Table of net spin moments per atom for crystals of three elements

The following table contains the net spin moments per atom of 10 crystals of three elements. None of the values are measured. They were obtained from calculations with AM05 in VASP. The atomic positions and cell shapes were optimized in advance with another method, PBE. The mean atomic mass needs no calculation, since it is determined by the formula of each crystal.

```
crystal            net moment per atom (μB)  mean atomic mass (u)
RuPbO4 (Cmmm)                         0.000                  62.0
TiVO4 (I-4m2)                         0.161                  27.1
CuSeO4 (Cmcm)                         0.167                  34.4
K2ReI6 (Fm-3m)                        0.333                 114.0
K2ReCl6 (Fm-3m)                       0.333                  53.0
Cs3CoF6 (Fm-3m)                       0.400                  57.2
MnFe2Pt9 (P4/mmm)                     1.078                 160.2
MnFe2Ni9 (P4/mmm)                     1.193                  57.9
MgFe2O4 (spinel)                      1.338                  28.6
Fe4Ni2Pt (R-3m)                       1.851                  76.5
```

The values of net spin moment per atom span the interval between RuPbO4, at 0.000 μB, and Fe4Ni2Pt, at 1.851 μB. No clear connection between the mean atomic mass and the net spin moment per atom can be seen among these crystals. If the table is divided into the 4 crystals that contain iron and the others, the mean net spin moment per atom of the two groups is 1.365 μB and 0.232 μB respectively. Little separates Cs3CoF6 and MnFe2Ni9 in mean atomic mass (57.2 u and 57.9 u), but their net spin moment per atom clearly differs, at 0.400 μB and 1.193 μB respectively.